The table below lists the band gap and mean nearest-neighbour distance of 7 sheets that contain arsenic. I calculated all values with PBE in VASP.

```
crystal          band gap (eV)  mean nearest-neighbour distance (Å)
Sb2As2P3I3                0.35                               2.6344
VGe2As                    0.00                               2.5036
Ge3Bi3Sb2AsSe12           0.00                               2.7550
As4Se3S2O                 1.01                               2.3171
Bi2As2Te2SeS3             0.82                               2.6679
Sb2As2I6Br5Cl             2.59                               2.6210
GaAs                      0.00                               2.3689
```

Among these crystals, knowing the band gap tells me little about the mean nearest-neighbour distance.